Crystals of two elements and their shear modulus, effective hole mass and Poisson's ratio

Below you'll find 6 crystals of two elements with their shear modulus, effective hole mass and Poisson's ratio. These are calculated values. The method was GFN1-xTB, run in tblite. The mean atomic mass is not a result of the calculations. It follows from the formula.

| crystal | structure | shear modulus (GPa) | hole mass (mₑ) | Poisson's ratio | mean atomic mass (u) |
|---|---|---|---|---|---|
| AgBr | zinc blende | 6 | 1.14 | 0.43 | 93.89 |
| CuCl | zinc blende | 13 | 2.41 | 0.40 | 49.50 |
| BP | P-6m2 | 37 | 0.31 | 0.29 | 20.89 |
| BP | P6_3/mmc | 39 | 0.51 | 0.28 | 20.89 |
| WSe2 | P6_3/mmc | 40 | 0.77 | 0.21 | 113.93 |
| Si9Sn | I-4 | 43 | 0.27 | 0.28 | 37.15 |

Crystals with a higher Poisson's ratio mostly have a lower shear modulus. It is a tendency, not a strict rule. Against this, Si9Sn has a higher Poisson's ratio than WSe2 (0.28 against 0.21). Its shear modulus, 43 GPa, is higher than that of WSe2, 40 GPa. The shear modulus of Si9Sn is the highest here, 43 GPa. The shear modulus of AgBr is the lowest, 6 GPa.